For 12 crystals that contain arsenic I have computed the band gaps with PBE, using Quantum ESPRESSO. The results are collected in the table below. I did not relax the structures with the method used for the properties but beforehand, with PBEsol. The column of mean atomic masses stands apart from the others: its values follow from the composition alone.

```
crystal	structure	mean atomic mass (u)	band gap (eV)
Al3SbAs2	Imm2	58.8	1.07
MoAs	I4_1md	85.4	0.00
Al2InAs3	P3m1	65.6	0.84
Ga2SbAs	R3m	84.0	0.00
NiAs	NiAs type	66.8	0.00
AlIn2As3	C222	80.2	0.39
Al2InAsP2	I-4m2	50.9	1.54
GaIn4Sb2As3	R3m	99.7	0.00
ZnAs2	I4_122	71.7	0.35
GaAlAs2	Pmn2_1	61.6	1.19
SiPbAs2	P3m1	96.3	0.00
Ga2AsP	R3m	61.3	1.02
```

Looking down the table, I see that the crystals with a larger band gap mostly show a lower mean atomic mass. I note an exception in AlIn2As3 and NiAs. Although AlIn2As3 has a larger band gap (0.39 eV) than NiAs (0.00 eV), its mean atomic mass of 80.2 u is higher than the 66.8 u found for NiAs.